For 8 point defects in crystals that contain indium, maximum shift of a host atom, outward shift of the neighbours and defect formation energy were calculated with PET-OMat-S using UPET. The results are given below.

<table>
<tr><th>crystal</th><th>crystal structure</th><th>defect</th><th>max. shift of a host atom (Å)</th><th>mean outward shift of neighbours (Å)</th><th>defect formation energy (eV)</th></tr>
<tr><td>Ga2InN3</td><td>I-4m2</td><td>Ga vacancy, cell of 29 atoms</td><td>0.3</td><td>0.29</td><td>7.0</td></tr>
<tr><td>Al2GaInN4</td><td>P-42m</td><td>In-on-Al antisite, cell of 32 atoms</td><td>0.2</td><td>0.22</td><td>3.1</td></tr>
<tr><td>Ga2InP3</td><td>Cmc2_1</td><td>P vacancy (site 3 of 3), cell of 23 atoms</td><td>0.5</td><td>-0.07</td><td>3.0</td></tr>
<tr><td>AlGaIn2O6</td><td>R3</td><td>Ga-on-Al antisite, cell of 40 atoms</td><td>0.1</td><td>0.06</td><td>2.9</td></tr>
<tr><td>CuInS2</td><td>P6_3/mmc</td><td>S vacancy, cell of 31 atoms</td><td>1.2</td><td>-0.15</td><td>2.3</td></tr>
<tr><td>In5As4P</td><td>R3m</td><td>P-on-In antisite (site 3 of 5), cell of 30 atoms</td><td>0.2</td><td>-0.17</td><td>1.8</td></tr>
<tr><td>ScGaIn2O6</td><td>R3</td><td>Ga-on-In antisite (site 2 of 2), cell of 40 atoms</td><td>0.2</td><td>-0.12</td><td>-0.3</td></tr>
<tr><td>AlIn2As3</td><td>I-4m2</td><td>Al-on-In antisite, cell of 30 atoms</td><td>0.2</td><td>-0.15</td><td>-0.5</td></tr>
</table>

On the whole, defect formation energy follows outward shift of the neighbours. Entries with a larger outward shift of the neighbours mostly show a higher defect formation energy. The Ga-on-In antisite in ScGaIn2O6 and the S vacancy in CuInS2 deviate from this tendency. The Ga-on-In antisite in ScGaIn2O6 has the larger outward shift of the neighbours of the two (-0.12 Å against -0.15 Å), yet its defect formation energy is lower than that of the S vacancy in CuInS2 (-0.3 eV against 2.3 eV).